**Calculated change in volume per atom and distance to the site's neighbours of silver-doped crystals**

The table below lists the change in volume per atom and distance to the site's neighbours of 9 silver-doped crystals, calculated with MACE-MPA-0+D3(BJ) in MACE.

\begin{tabular}{lrrrr}
\hline
crystal & crystal structure & defect & change in volume (\%) & mean distance to neighbours (Å) \\
\hline
SiGeO4 & P2\_1/c & Ag-doped, cell of 36 atoms & 3.7 & 2.019 \\
SrCaF4 & R-3m & Ag-doped, −1.5\% biaxial strain in the (0001) plane, cell of 24 atoms & 0.6 & 2.423 \\
Mn3Zn2O8 & P6\_3mc & Ag-doped, cell of 26 atoms & 2.8 & 2.106 \\
Be3CdO4 & Pm & Ag-doped, cell of 32 atoms & 0.0 & 2.264 \\
As2Te3 & R-3m & Ag-doped, cell of 35 atoms & -2.0 & 2.786 \\
WS2 & P6\_3/mmc & Ag-doped, cell of 24 atoms & 2.8 & 2.523 \\
CuP2 & P2\_1/c & Ag-doped, cell of 24 atoms & 1.9 & 2.512 \\
Si3SnO8 & Cmmm & Ag-doped, cell of 24 atoms & 7.2 & 2.068 \\
ZnHgS2 & P3m1 & Ag-doped, cell of 32 atoms & -0.8 & 2.461 \\
\hline
\end{tabular}

In general, the change in volume per atom tends to be smaller where the distance to the site's neighbours is larger, though not in every case. Ag-doped WS2 goes against this trend. Its distance to the site's neighbours is larger than that of Ag-doped Be3CdO4, 2.523 Å against 2.264 Å. Yet its change in volume per atom is larger, 2.8 % against 0.0 %. The distance to the site's neighbours is largest for Ag-doped As2Te3 and smallest for Ag-doped SiGeO4, with values of 2.786 Å and 2.019 Å.